Crystals of the Cu3Au type that contain nickel: mean nearest-neighbour distance and density

The table holds calculated mean nearest-neighbour distance and density for 7 crystals of the Cu3Au type that contain nickel. The method was WC, and the program was SIESTA.

| crystal | mean nearest-neighbour distance (Å) | density (g/cm³) |
|---|---|---|
| Ni3Si | 2.4570 | 8.08 |
| FeNi3 | 2.4682 | 9.06 |
| Ni3Ge | 2.5024 | 9.32 |
| Ni3Ru | 2.5111 | 10.28 |
| Ni3Pd | 2.5386 | 10.14 |
| Ni3Au | 2.5783 | 12.78 |
| NiAu3 | 2.8012 | 17.35 |

Sort the crystals by density. The mean nearest-neighbour distance then mostly grows as well. So a higher density tends to mean a larger mean nearest-neighbour distance. The trend has exceptions. One is Ni3Ru. Its density is 10.28 g/cm³, above the 10.14 g/cm³ of Ni3Pd. But its mean nearest-neighbour distance, 2.5111 Å, is smaller than the 2.5386 Å of Ni3Pd. NiAu3 has the largest mean nearest-neighbour distance in the table, 2.8012 Å. The smallest mean nearest-neighbour distance belongs to Ni3Si, with 2.4570 Å.